For this table we took 6 crystals of space group Fm-3m that contain bromine and ran PBEsol calculations in SIESTA to get their band gap, effective electron mass and lattice parameter a. We did not compute the mean atomic mass. We just read it off the chemical formula.

```
crystal     band gap (eV)  mean atomic mass (u)  electron mass (mₑ)   a (Å)
Cs2AgSbBr6           0.69                 97.49               0.264  11.116
Rb2AgSbBr6           0.66                 88.00               0.262  11.072
K2AgSbBr6            0.65                 78.72               0.263  11.047
Na2AgSbBr6           0.62                 75.50               0.262  11.005
Li2AgSbBr6           0.60                 72.29               0.261  10.971
Li6CdBr8             3.31                 52.89               0.346  10.963
```

Ordering by mean atomic mass or by lattice parameter a made no difference here. The sequence was identical, with not one crystal out of place. Cs2AgSbBr6 stood out with the largest lattice parameter a of the set, 11.116 Å, and Li6CdBr8 with the smallest lattice parameter a, 10.963 Å. In the series Li2AgSbBr6 10.971 Å, Na2AgSbBr6 11.005 Å, K2AgSbBr6 11.047 Å, Rb2AgSbBr6 11.072 Å, Cs2AgSbBr6 11.116 Å, where only one element changed down a group, the lattice parameter a went up each time.